This page collects calculated maximum atomic spin moments for 10 crystals of two elements. The calculations were carried out in VASP 6.6.1 at the SCAN level. The crystal structures had been relaxed with PBE before these calculations. Mean atomic masses are taken from the formulas and are not results of the calculations.

| crystal | structure | mean atomic mass (u) | max. spin moment of an atom (μB) |
|---|---|---|---|
| MnO | R-3m | 35.47 | 4.45 |
| MnS | I-4m2 | 43.50 | 4.25 |
| FePd | R-3m | 81.13 | 3.16 |
| MnIn4 | Im-3m | 102.84 | 3.16 |
| CoAg | WC type | 83.40 | 1.99 |
| CoCu | WC type | 61.24 | 1.91 |
| MnGa4 | Im-3m | 66.77 | 1.90 |
| NiO | R-3m | 37.35 | 1.59 |
| NiPd | WC type | 82.56 | 0.99 |
| V3Ga | Pm-3n | 55.64 | 0.48 |

For MnO, a maximum atomic spin moment of 4.45 μB is calculated, which is the largest in the table. The smallest maximum atomic spin moment is that of V3Ga, 0.48 μB. In this table, maximum atomic spin moment and mean atomic mass do not appear to be related in any clear way. Averaged over the 4 crystals that contain manganese, the maximum atomic spin moment is 3.44 μB. For the remaining crystals, the average is 1.69 μB.